### Films with (110) faces that contain antimony: calculated minimum direct gap and mean nearest-neighbour distance

The table below lists the minimum direct gap and mean nearest-neighbour distance of 12 films with (110) faces that contain antimony, calculated with LDA in VASP 6.6.1.

```
crystal         crystal structure                     film  minimum direct gap (eV)  mean nearest-neighbour distance (Å)
GaSb(110)                       –   9 Å, Sb at the surface                     0.97                                2.613
ZnSnSb2(110)                I-42d                    4.4 Å                     0.80                                2.626
Ga2SbAs(110)                    –   9 Å, As at the surface                     0.66                                2.500
In2SbAs(110)                    –   9 Å, As at the surface                     0.62                                2.677
InSb(110)             zinc blende                   13.7 Å                     0.51                                2.788
In2SbP(110)                     –    9 Å, P at the surface                     0.51                                2.614
In5Bi2Sb3(110)                  –  11 Å, Bi at the surface                     0.46                                2.797
In5Sb3As2(110)                  –  11 Å, As at the surface                     0.44                                2.705
Ga2SbP(110)                     –    9 Å, P at the surface                     0.42                                2.430
IrSbS(110)                 Pmn2_1                   12.1 Å                     0.33                                2.397
In5Sb3P2(110)                   –   11 Å, P at the surface                     0.32                                2.657
Sb4Te5Se(110)                C2/m                   14.2 Å                     0.19                                2.852
```

The largest minimum direct gap in the table is that of GaSb(110), at 0.97 eV, whereas Sb4Te5Se(110), at 0.19 eV, has the smallest. We find no systematic dependence of the minimum direct gap on the mean nearest-neighbour distance among these crystals. Although GaSb(110) and In2SbP(110) have nearly the same mean nearest-neighbour distance (2.613 Å and 2.614 Å), their minimum direct gap differs markedly (0.97 eV and 0.51 eV). The mean minimum direct gap is 0.68 eV for the 3 crystals that contain gallium and 0.46 eV for the rest of the set.